Computed density of states near the Fermi level and net spin moment per atom for crystals that contain titanium

This table brings together 6 crystals that contain titanium and their density of states near the Fermi level and net spin moment per atom. The numbers come from LDA (VWN) calculations run in FLEUR MaX-R8.1. The atomic positions and cell shapes were relaxed in advance, using PBE+D3(BJ). Unlike the other columns, the mean atomic mass needs no calculation: it comes straight from the formula.

| crystal | structure | DOS within 0.2 eV of the Fermi level (states/eV per atom) | net moment per atom (μB) | mean atomic mass (u) |
|---|---|---|---|---|
| TiVS4 | P-3m1 | 0.564 | 0.042 | 37.84 |
| TiVS4 | P2/m | 0.591 | 0.000 | 37.84 |
| TiVSeS3 | P3m1 | 0.605 | 0.052 | 45.66 |
| TiN | I4/mmm | 0.648 | 0.000 | 30.94 |
| TiVTe4 | P2/m | 0.708 | 0.148 | 101.53 |
| TiVI6 | P-31m | 0.761 | 0.309 | 107.53 |

If you sort the crystals by mean atomic mass, the net spin moment per atom generally climbs along with it, if not at every single step. The 3 crystals that contain sulfur have a mean net spin moment per atom of 0.031 μB. The others average 0.152 μB.